The table lists the band gap, ionisation energy and effective electron mass of 6 single layers, calculated with PBE+D3(BJ) in GPAW 26.7.0. All calculations start from structures previously relaxed with PBE.

\begin{tabular}{lrrr}
\hline
crystal & band gap (eV) & ionisation energy (eV) & electron mass (mₑ) \\
\hline
Bi2Te3 & 0.927 & 5.44 & 0.09 \\
BiSbTe3 & 0.824 & 5.03 & 0.10 \\
Bi2Te2S & 0.847 & 5.69 & 0.11 \\
Bi4Te3S3 & 0.478 & 5.55 & 0.13 \\
Bi4TeS5 & 1.015 & 6.30 & 0.14 \\
Bi2S3 & 1.070 & 6.44 & 0.15 \\
\hline
\end{tabular}

Bi2S3 marks the upper end of the effective electron mass range with 0.15 mₑ, and Bi2Te3 the lower end with 0.09 mₑ. A higher ionisation energy mostly goes with a larger effective electron mass. Bi2Te3 has a higher ionisation energy than BiSbTe3, 5.44 eV against 5.03 eV, but a smaller effective electron mass, 0.09 mₑ against 0.10 mₑ. This runs against the trend.